Computed values of Poisson's ratio and Young's modulus for crystals that contain yttrium

The following table gives the calculated Poisson's ratio and Young's modulus of 21 crystals that contain yttrium. The calculations were carried out with PBE in the unnamed plane-wave code.

```
crystal	structure	Poisson's ratio	Young's modulus (GPa)
YAlP2	P3m1	0.436	23.2
Y2InPb5	I4/mmm	0.369	38.8
YGa3O6	R3	0.326	166.4
YScSi2O7	C2	0.307	166.2
Y2ZnPt	P4/mmm	0.300	94.5
YSc2GaN4	R3m	0.297	224.2
Y2Si2O7	P2_1/c	0.295	162.2
YMg	CsCl type	0.290	52.0
Y2Ga5In	I4/mmm	0.284	82.1
Y4NiPt3Sb4	P-43m	0.281	125.8
Y3In2N5	R-3m	0.278	209.0
YBi	rock salt	0.263	77.3
Y4Ni3PtSb4	P-43m	0.261	132.2
Y4Bi3Sb	Pm-3m	0.255	82.0
Y4BiSb3	Pm-3m	0.252	87.5
YSb	rock salt	0.251	90.3
LaY	P3m1	0.240	50.2
YAl5N6	C2/m	0.226	354.8
YAlO3	cubic perovskite	0.221	334.1
LiY2Si2	P4/mbm	0.218	116.1
YAl2	cubic Laves	0.201	143.4
```

The Poisson's ratio ranges from 0.201 for YAl2 to 0.436 for YAlP2. For these crystals, knowledge of the Poisson's ratio gives no clear indication of the Young's modulus. The comparison of YAlO3 with LiY2Si2 is instructive. With a Poisson's ratio of 0.221 and 0.218, respectively, the two are almost alike in this respect, but their Young's moduli of 334.1 GPa and 116.1 GPa are clearly distinct.